For 6 crystals of four elements, the band gap and mean nearest-neighbour distance were calculated with HSE06 using VASP, and the results are given in the following table.

| crystal | band gap (eV) | mean nearest-neighbour distance (Å) |
|---|---|---|
| Li2ScInS4 (P222_1) | 3.8 | 2.450 |
| CdCu2SnSe4 (I-4) | 0.7 | 2.487 |
| AlGaAsP (Pmm2) | 1.9 | 2.398 |
| KMg4As2P (P4/mmm) | 1.8 | 2.757 |
| Zn4SiGeO8 (I-4) | 4.3 | 1.772 |
| AlGa4In3As8 (Pm) | 0.7 | 2.491 |

- On the whole, where the band gap was larger, the mean nearest-neighbour distance was smaller.
- This tendency did not hold for KMg4As2P and CdCu2SnSe4. Although KMg4As2P had the larger band gap (1.8 eV against 0.7 eV), its mean nearest-neighbour distance of 2.757 Å was larger than the 2.487 Å of CdCu2SnSe4.
- No crystal in the table exceeded KMg4As2P in mean nearest-neighbour distance (2.757 Å), and none fell below Zn4SiGeO8 (1.772 Å).